Density of states at the Fermi level and density of states near the Fermi level of selected crystals that contain silicon

Using VASP at the PBE level, the density of states at the Fermi level and density of states near the Fermi level were obtained for 7 crystals that contain silicon. They are listed below. Structural relaxation had been carried out beforehand with PBEsol.

| crystal | DOS at the Fermi level (states/eV per atom) | DOS within 0.2 eV of the Fermi level (states/eV per atom) |
|---|---|---|
| NbSiC2 (R3m) | 0.50 | 0.5 |
| ZrCo2Si2 (I4/mmm) | 0.48 | 0.5 |
| TaSiC2 (P6_3mc) | 0.35 | 0.3 |
| Ni2SiGe (Pmc2_1) | 0.28 | 0.3 |
| Pt2SiGe (P2_1/m) | 0.24 | 0.2 |
| PdSi (Pnma) | 0.23 | 0.2 |
| SiC (rock salt) | 0.15 | 0.1 |

On the whole, the density of states at the Fermi level is higher where the density of states near the Fermi level is higher. At 0.50 states/eV per atom, the density of states at the Fermi level of NbSiC2 is the highest in the table. That of SiC, 0.15 states/eV per atom, is the lowest.